Calculated with LDA in GPAW: Fermi velocities of 14 crystals that contain bismuth. Geometries were taken from PBE relaxations done before these calculations. Mean atomic mass is a property of the formula, not a result of these runs.

| crystal | structure | mean atomic mass (u) | mean Fermi velocity (×10⁵ m/s) |
|---|---|---|---|
| TlBi | zinc blende | 206.68 | 6.8 |
| Hg2Bi | P6/mmm | 203.39 | 9.0 |
| PdBi2 | I4/mmm | 174.79 | 8.2 |
| GaTlBi2 | P4/mmm | 173.02 | 6.9 |
| HgPbBiAs | R3m | 172.92 | 4.2 |
| InBi | P4/nmm | 161.90 | 6.3 |
| In2Bi | P6/mmm | 146.21 | 9.1 |
| Cd2Bi | P6/mmm | 144.60 | 8.3 |
| Ag2Bi | P6/mmm | 141.57 | 8.4 |
| HgGeBiAs | R3m | 139.28 | 3.5 |
| Zn2PbBi | Pm | 136.73 | 9.3 |
| ZnSiBi2 | P3m1 | 127.86 | 4.1 |
| Zn2Bi | P6/mmm | 113.25 | 11.2 |
| CdGeBiN | P3m1 | 102.01 | 3.5 |

Sorting by Fermi velocity does not bring out any clear order in mean atomic mass. No steady trend in Fermi velocity appears down the group: Zn2Bi 11.2 ×10⁵ m/s, Cd2Bi 8.3 ×10⁵ m/s, Hg2Bi 9.0 ×10⁵ m/s. Compare Hg2Bi (Fermi velocity 9.0 ×10⁵ m/s, mean atomic mass 203.39 u) with In2Bi (Fermi velocity 9.1 ×10⁵ m/s, mean atomic mass 146.21 u). Close in the first, clearly apart in the second.